Results for point defects in crystals that contain copper: change in volume per atom, maximum atomic spin moment and density of states near the Fermi level

The change in volume per atom, maximum atomic spin moment and density of states near the Fermi level in this table rest on calculations with r2SCAN in VASP and cover 7 point defects in crystals that contain copper.

| crystal | crystal structure | defect | change in volume (%) | max. spin moment of an atom (μB) | DOS within 0.4 eV of the Fermi level (states/eV per atom) |
|---|---|---|---|---|---|
| Cu | fcc | 3.7% V | 1.5 | 2.2 | 0.362 |
| Cu2AgPt | Pmm2 | 6.25% Mn | 0.7 | 4.0 | 0.349 |
| NiCu9 | P-6m2 | 11.1% Ag | 6.1 | 0.3 | 0.424 |
| Al3CoCuIr | P4mm | Cd-doped, cell of 24 atoms | 2.4 | 0.7 | 0.236 |
| Co2NiCu | Pmm2 | 25% Pt | 2.7 | 1.9 | 0.877 |
| CrCuSe2 | R3m | 14.3% Co | 0.1 | 3.2 | 0.195 |
| Co3Cu3Pt2 | P-4m2 | 25% Ag | 0.3 | 2.1 | 0.771 |

The table shows a tendency for the change in volume per atom to be smaller when the maximum atomic spin moment is larger. Compared with Co3Cu3Pt2 with 25% Ag, Cu with 3.7% V has a larger maximum atomic spin moment (2.2 μB against 2.1 μB) and still a change in volume per atom that is larger (1.5 % against 0.3 %). No crystal here exceeds Cu2AgPt with 6.25% Mn in maximum atomic spin moment (4.0 μB), and none falls below NiCu9 with 11.1% Ag (0.3 μB).